## Crystals of three elements and their density, formation energy, degree of spin polarisation near the Fermi level and net spin moment per atom

I ran PBEsol calculations in GPAW 26.7.0 for 9 crystals of three elements. The table gives their density, formation energy, degree of spin polarisation near the Fermi level and net spin moment per atom.

```
crystal         structure  density (g/cm³)  formation energy (eV/atom)  degree of spin polarisation (%)  net moment per atom (μB)
TlCuF4               R-3m             7.38                       -1.48                            77.97                     0.072
VPbO3    cubic perovskite             8.87                       -1.91                            17.00                     0.074
Ce2BiO2            I4/mmm             8.56                       -2.59                            89.53                     0.203
ZnCo2As           Heusler             9.18                       -0.07                            28.09                     0.321
TiFePd6            P4/mmm            10.77                       -0.39                            18.63                     0.562
Co2TeO               P3m1             7.38                       -0.26                            28.68                     0.656
FePd2Ir           Heusler            13.54                        0.30                             0.47                     0.846
AlFe2Ir            P4/mmm            11.07                       -0.16                             8.85                     1.010
MnFeSn           P6_3/mmc             8.96                        0.16                            43.46                     1.392
```

- The 4 crystals that contain iron have a mean density of 11.09 g/cm³. The others average 8.27 g/cm³.
- Degree of spin polarisation near the Fermi level and density mostly move in opposite directions. Where the degree of spin polarisation near the Fermi level is higher, the density is usually lower.
- ZnCo2As and VPbO3 go against this. ZnCo2As has the higher degree of spin polarisation near the Fermi level, 28.09 % against 17.00 %. Yet its density is higher, 9.18 g/cm³ against 8.87 g/cm³.